Table of volume per atom and density for crystals of space group Pmmm

With SevenNet, the volume per atom and density were computed at the SevenNet-l3i5 level for 11 crystals of space group Pmmm, which are collected in the following table. The column for the mean atomic mass is derived from the chemical formula of each crystal.

```
crystal     volume per atom (Å³)  mean atomic mass (u)  density (g/cm³)
SiGe3O8                    9.260                 31.16            5.589
Cd2Sn2TeS3                24.518                 85.75            5.808
HfV3O8                    10.921                 38.28            5.820
HfTi3Si4                  15.412                 54.30            5.851
Cu3SeC                    14.028                 56.32            6.667
SiGe2PbO8                 10.547                 42.38            6.672
Al8Ni6CuPt                12.502                 51.66            6.862
AlCu3                     12.430                 54.41            7.268
NiCu3                     11.452                 62.33            9.038
AlCo2Pt                   12.746                 84.98           11.072
CoNiPtW                   13.188                124.14           15.630
```

The volume per atom ranges from 9.260 Å³ for SiGe3O8 to 24.518 Å³ for Cd2Sn2TeS3. A tendency is seen for the mean atomic mass to be higher where the volume per atom is larger. An exception to this tendency is HfTi3Si4: its volume per atom is larger than that of NiCu3 (15.412 Å³ against 11.452 Å³), yet its mean atomic mass is lower (54.30 u against 62.33 u).